# Mean nearest-neighbour distance and surface energy across a set of films with (11-20) faces

SevenNet was used with SevenNet-0 to calculate mean nearest-neighbour distance and surface energy. The calculations cover 13 films with (11-20) faces. The table below gives the results.

| crystal | crystal structure | film | mean nearest-neighbour distance (Å) | surface energy (J/m²) |
|---|---|---|---|---|
| AgAu(11-20) | WC type | 7.3 Å | 2.8366 | 0.9 |
| Mg2Cd3Te5(11-20) | R3m | 9.2 Å | 2.7869 | 0.2 |
| IrSn(11-20) | NiAs type | 6.1 Å | 2.6825 | 1.3 |
| AlInSbAs(11-20) | R3m | 8.6 Å | 2.5799 | 0.3 |
| FePd(11-20) | R-3m | 5.4 Å | 2.5430 | 2.1 |
| GaIn2As2P(11-20) | P3m1 | 8.4 Å | 2.5082 | 0.5 |
| NiSe(11-20) | R3m | 14.8 Å | 2.3479 | 0.3 |
| LiCuS(11-20) | P6_3/mmc | 9.7 Å | 2.3035 | 0.4 |
| CoAgSi4(11-20) | R-3m | 7.6 Å | 2.2912 | 0.7 |
| Hf3N2(11-20) | R3m | 6.4 Å | 2.1247 | 1.5 |
| Al2TeC(11-20) | R3m | 7.3 Å | 2.0820 | 0.4 |
| CrN(11-20) | WC type | 8.0 Å | 1.9226 | 1.4 |
| KCaCO3F(11-20) | P-6m2 | 7.7 Å | 1.7853 | 0.5 |

The mean nearest-neighbour distance does not follow the surface energy in any clear way here. Of all crystals in the table, FePd(11-20) has the highest surface energy, with 2.1 J/m². Mg2Cd3Te5(11-20) has the lowest, with 0.2 J/m².